Results for crystals that contain iron: Debye temperature, entropy at 298 K and elastic constant C11

We calculated the Debye temperature, entropy at 298 K and elastic constant C11 of 10 crystals that contain iron with PET-OMAD-S, using UPET 0.3.1, and collect the results here.

| crystal | elastic Debye temperature (K) | entropy at 298 K (J/(K·mol of atoms)) | C11 (GPa) |
|---|---|---|---|
| VAlFe2 (Heusler) | 635.0 | 20.8 | 394.2 |
| FeSi (P2_13) | 664.8 | 19.8 | 367.7 |
| TiFe (CsCl type) | 513.3 | 24.8 | 341.5 |
| TaFeSb (half-Heusler) | 330.6 | 31.0 | 300.1 |
| NbFeAs (half-Heusler) | 421.9 | 26.7 | 295.1 |
| NbFeBi (half-Heusler) | 293.8 | 32.6 | 289.5 |
| VFeSb (half-Heusler) | 312.2 | 28.1 | 270.7 |
| SrFe2P2 (I4/mmm) | 425.7 | 24.9 | 216.3 |
| BaFe2As2 (I4/mmm) | 297.4 | 32.2 | 144.6 |
| NaFeAs (P4/nmm) | 319.3 | 29.5 | 110.8 |

Of all the crystals listed, FeSi has the highest Debye temperature (664.8 K) and NbFeBi the lowest (293.8 K). As a rule, the entropy at 298 K is lower where the Debye temperature is higher, with some exceptions. The trend does not hold for TaFeSb and VFeSb. With 330.6 K against 312.2 K, TaFeSb has the higher Debye temperature, and still its entropy at 298 K, at 31.0 J/(K·mol of atoms), is higher than that of VFeSb, at 28.1 J/(K·mol of atoms).